Transverse speed of sound, bulk modulus and mean nearest-neighbour distance of crystals that contain tellurium from calculation

The table lists the transverse speed of sound, bulk modulus and mean nearest-neighbour distance of 8 crystals that contain tellurium, calculated with MACE-MPA-0 in MACE. Not all of these crystals are necessarily accessible in practice. The calculations do not address this, and some structures are purely hypothetical.

```
crystal	structure	transverse speed of sound (km/s)	bulk modulus (GPa)	mean nearest-neighbour distance (Å)
Al2TeC	I-42d	3.13	83	2.18
La2TeSO2	Aem2	2.25	83	2.42
Mg8TeSeS6	Pm	2.59	49	2.50
PdPtTe4	Pca2_1	1.65	66	2.76
Cd4HgTe5	Imm2	1.46	34	2.88
Bi2SbTe2S	P-3m1	1.24	50	3.06
Ge2Pb2Te3Se	Pmmm	1.86	45	3.08
Ba4TeSe3	Pm-3m	2.09	35	3.39
```

Among these crystals, the mean nearest-neighbour distance is largest for Ba4TeSe3, at 3.39 Å, and smallest for Al2TeC, at 2.18 Å. In general, the mean nearest-neighbour distance is smaller where the bulk modulus is higher. The tendency fails for Ge2Pb2Te3Se and Cd4HgTe5. Although Ge2Pb2Te3Se has the higher bulk modulus, 45 GPa against 34 GPa, its mean nearest-neighbour distance of 3.08 Å is larger than the 2.88 Å of Cd4HgTe5.